Computed volume per atom and longitudinal speed of sound of crystals of four elements

For 14 crystals of four elements, the volume per atom and longitudinal speed of sound given below were calculated with PBEsol using the unnamed code.

| crystal | structure | volume per atom (Å³) | longitudinal speed of sound (km/s) |
|---|---|---|---|
| GaB2SbAs2 | P3m1 | 17.897 | 5.79 |
| Cd3HgTe2Se2 | P3m1 | 31.173 | 3.18 |
| TiWSi2Ge2 | F222 | 14.327 | 6.06 |
| Ga2AgAsSe2 | I-4m2 | 23.826 | 4.11 |
| In4SbAsP2 | Cm | 28.196 | 4.15 |
| AlGa2AsP2 | Imm2 | 21.014 | 5.99 |
| Ba2FePbO6 | Fm-3m | 13.687 | 5.48 |
| Pb6Te2Se3S | P3m1 | 29.517 | 3.29 |
| Al2GaInS6 | R3 | 18.391 | 6.21 |
| Al4SbAsP2 | Pmm2 | 22.988 | 6.15 |
| ScAlBi2O6 | R3 | 12.983 | 5.48 |
| HfNbV2N4 | P-6m2 | 9.649 | 7.81 |
| KMnAgCl6 | P312 | 27.203 | 2.80 |
| Ba2ScSbO6 | P4/mmm | 13.824 | 6.45 |

The largest volume per atom belongs to Cd3HgTe2Se2, at 31.173 Å³. The smallest belongs to HfNbV2N4, at 9.649 Å³. The longitudinal speed of sound and the volume per atom tend to move in opposite directions: a higher longitudinal speed of sound usually means a smaller volume per atom. Al2GaInS6 and ScAlBi2O6 go against this tendency: Al2GaInS6 has the higher longitudinal speed of sound (6.21 km/s against 5.48 km/s), yet its volume per atom, 18.391 Å³, is larger than that of ScAlBi2O6, 12.983 Å³. TiWSi2Ge2 and Al4SbAsP2 have nearly the same longitudinal speed of sound, 6.06 km/s and 6.15 km/s, but clearly different volumes per atom, 14.327 Å³ and 22.988 Å³. Averaged over the 3 crystals that contain selenium, the volume per atom is 28.172 Å³. For the remaining crystals the mean is 18.196 Å³.